## Table of electron affinity, minimum direct gap and ionisation energy for films with (100) faces

Calculations with PBEsol in CP2K gave the electron affinity, minimum direct gap and ionisation energy of 10 films with (100) faces. The table shows the results. Before these calculations, the structures were relaxed with a different method, HSE06.

| crystal | crystal structure | film | electron affinity (eV) | minimum direct gap (eV) | ionisation energy (eV) |
|---|---|---|---|---|---|
| Ba2Cu2O3(100) | C2/m | 12.9 Å | 1.733 | 1.951 | 3.399 |
| Sr3SiO(100) | Pnma | 3.5 Å | 2.333 | 0.148 | 2.481 |
| TaZn2N3(100) | Cmc2_1 | 4.9 Å | 3.461 | 2.430 | 5.466 |
| HfO2(100) | P2_1/c | 5.0 Å | 3.860 | 3.750 | 7.566 |
| Cd4HgTe4Se(100) | Imm2 | 6.8 Å | 3.866 | 1.368 | 5.234 |
| ZnCd4Te4Se(100) | I-4m2 | 9.0 Å | 3.882 | 1.354 | 5.236 |
| TeO2(100) | P2_12_12_1 | 8.6 Å | 3.981 | 2.572 | 6.508 |
| SrAlGaSe4(100) | P4/nbm | 11.5 Å | 4.116 | 2.057 | 6.084 |
| Zn2GeSnAs4(100) | I-4 | 8.6 Å | 4.506 | 0.493 | 4.745 |
| CdHg2Se2S(100) | Cmc2_1 | 19.2 Å | 4.951 | 0.431 | 5.382 |

In this table, the minimum direct gap of HfO2(100) is the largest, at 3.750 eV. That of Sr3SiO(100) is the smallest, at 0.148 eV. There is a trend between the ionisation energy and the minimum direct gap. Crystals with a higher ionisation energy mostly show a larger minimum direct gap. An exception is CdHg2Se2S(100). Its ionisation energy of 5.382 eV is higher than the 3.399 eV of Ba2Cu2O3(100). Its minimum direct gap of 0.431 eV is smaller than the 1.951 eV of Ba2Cu2O3(100). Compare TaZn2N3(100) and CdHg2Se2S(100). Their ionisation energy is almost equal, at 5.466 eV and 5.382 eV. Their minimum direct gap differs, at 2.430 eV and 0.431 eV.